I ran PBE calculations in GPAW for 15 films with (110) faces, and the table below gives the mean nearest-neighbour distance and surface energy that came out of them.

```
crystal	crystal structure	film	mean nearest-neighbour distance (Å)	surface energy (J/m²)
AlCo(110)	CsCl type	6.0 Å	2.4459	2.18
Pd(110)	fcc	12.5 Å	2.7380	1.64
Al4W(110)	I4/m	4.6 Å	2.6623	1.61
Cu(110)	fcc	3.9 Å	2.4800	1.52
ZrCoBi(110)	half-Heusler	11.0 Å	2.5920	1.45
MnAlNiPd(110)	P4mm	6.3 Å	2.4899	1.40
AuPt(110)	P4/mmm	6.0 Å	2.8136	1.32
AlCu(110)	P4/mmm	4.1 Å	2.5937	1.14
Si(110)	I4_1/amd	8.5 Å	2.4393	1.14
AlGaAu(110)	half-Heusler	6.5 Å	2.6489	0.88
LiMgAs(110)	half-Heusler	4.4 Å	2.5975	0.60
SrC2(110)	I4/mmm	8.7 Å	1.7662	0.34
LiCl(110)	rock salt	14.6 Å	2.4614	0.30
InAgSe2(110)	I-42d	10.9 Å	2.5993	0.27
ZnTe(110)	zinc blende	15.3 Å	2.6394	0.25
```

I looked for a link between the mean nearest-neighbour distance and the surface energy, but within this table there is none that stands out. AlCo(110) and LiCl(110) have nearly the same mean nearest-neighbour distance, 2.4459 Å and 2.4614 Å, yet their surface energies differ clearly, at 2.18 J/m² and 0.30 J/m².